# Calculated net spin moment per atom and lattice parameter a of crystals of space group P6_222

Each row holds one of 10 crystals of space group P6_222, together with its net spin moment per atom and lattice parameter a. The values come from PBE+U calculations run in VASP 6.6.1.

| crystal | net moment per atom (μB) | a (Å) |
|---|---|---|
| GdPt2C | 1.773 | 5.322 |
| EuPt2B | 1.756 | 5.628 |
| EuPt2C | 1.749 | 5.490 |
| CrCuGeO4 | 0.429 | 5.566 |
| NaMnAlO4 | 0.429 | 5.941 |
| CrAgGeO4 | 0.429 | 6.324 |
| LiFeGeO4 | 0.238 | 5.565 |
| FeAgGeO4 | 0.238 | 6.009 |
| NaCoGeO4 | 0.190 | 6.015 |
| MnAgGeO4 | 0.190 | 6.345 |

Across the table, a smaller lattice parameter a is mostly found in crystals whose net spin moment per atom is larger. For NaMnAlO4 and LiFeGeO4 the tendency is reversed: net spin moment per atom 0.429 μB against 0.238 μB, lattice parameter a 5.941 Å against 5.565 Å, so NaMnAlO4 has the larger net spin moment per atom but the larger lattice parameter a. With a net spin moment per atom of 0.429 μB against 0.238 μB for FeAgGeO4, CrAgGeO4 has the larger net spin moment per atom of the two. Here too the tendency fails, since the lattice parameter a of CrAgGeO4 (6.324 Å) is larger than that of FeAgGeO4 (6.009 Å). Averaged over the 7 crystals that contain oxygen, the net spin moment per atom is 0.306 μB, against 1.759 μB for the rest.